I've put the defect formation energy and gap between filled and empty levels of 12 point defects in crystals that contain silicon into the table below. The figures come from PBEsol calculations run in Quantum ESPRESSO.

| crystal | crystal structure | defect | defect formation energy (eV) | gap between filled and empty levels (eV) |
|---|---|---|---|---|
| SiO2 | P4_2/mnm | O interstitial, cell of 25 atoms | 9.6 | 5.28 |
| SiGeSn2O8 | Pm | Sn-on-Ge antisite, cell of 48 atoms | 0.1 | 1.66 |
| SiGe2 | F222 | Si-on-Ge antisite (next to 2 Ge and 2 Si), −1% biaxial strain in the (110) plane, cell of 30 atoms | 0.0 | 0.32 |
| MgSiN2 | I-42d | Mg vacancy, cell of 31 atoms | 5.9 | 0.27 |
| YScSi2O7 | C2 | Si vacancy, cell of 32 atoms | 13.2 | 0.18 |
| RuSi | P2_13 | Ru-on-Si antisite, cell of 32 atoms | 4.5 | 0.00 |
| SiGeSn2 | R3m | Sn-on-Ge antisite, cell of 28 atoms | 0.1 | 0.00 |
| Si | diamond | Si vacancy, cell of 53 atoms | 3.0 | 0.00 |
| Si3Ge2 | R-3m | F interstitial, cell of 31 atoms | -1.8 | 0.00 |
| CoSi | P2_13 | B interstitial, cell of 33 atoms | 3.2 | 0.00 |
| Si2Ge3SnN8 | Pm | N vacancy (site 1 of 8), cell of 27 atoms | 4.0 | 0.00 |
| Si5SnC6 | P31m | C vacancy (site 3 of 3), cell of 35 atoms | 3.3 | 0.00 |

Comparing gap between filled and empty levels with defect formation energy across these crystals, I find no recognisable pattern. Averaged over the 5 crystals that contain germanium, the defect formation energy is 0.5 eV. For the others it is 6.1 eV. Of all the crystals here, the Si vacancy in YScSi2O7 has the highest defect formation energy (13.2 eV) and the F interstitial in Si3Ge2 the lowest (-1.8 eV).

For clarity, the defects are neutral and their energies assume atoms are exchanged with the pure elements.